Computed distance to the site's neighbours and substitution energy for point defects in crystals that contain sulfur

Below are PBEsol values of distance to the site's neighbours and substitution energy for 9 point defects in crystals that contain sulfur, all calculated with the unnamed code.

```
crystal   crystal structure                            defect  mean distance to neighbours (Å)  substitution energy (eV)
BaSn3S4                  Pm        Al-doped, cell of 32 atoms                           2.3083                     0.147
Bi4SeS                P-3m1         I-doped, cell of 36 atoms                           3.2448                    -0.445
KCu4S3               P4/mmm         Y-doped, cell of 32 atoms                           3.4997                    -1.118
ZrSnTeS3                  –  P-doped, sheet, cell of 36 atoms                           2.5346                     2.146
InAgS2                I-42d        Pb-doped, cell of 32 atoms                           2.6742                     1.309
V5S4                   I4/m        Cl-doped, cell of 27 atoms                           2.4200                     1.668
CdS               rock salt        Sr-doped, cell of 32 atoms                           2.8501                    -3.095
Cu3AsS4               I-42m        Ge-doped, cell of 32 atoms                           2.2587                    -1.171
AlCuS2                I-42d        Pb-doped, cell of 32 atoms                           2.6399                     2.950
```

The table shows no clear relation between distance to the site's neighbours and substitution energy. The largest distance to the site's neighbours in the table belongs to Y-doped KCu4S3 (3.4997 Å), the smallest distance to the site's neighbours to Ge-doped Cu3AsS4 (2.2587 Å). Only neutral defects are considered, and the pure elements serve as the reservoir for exchanged atoms.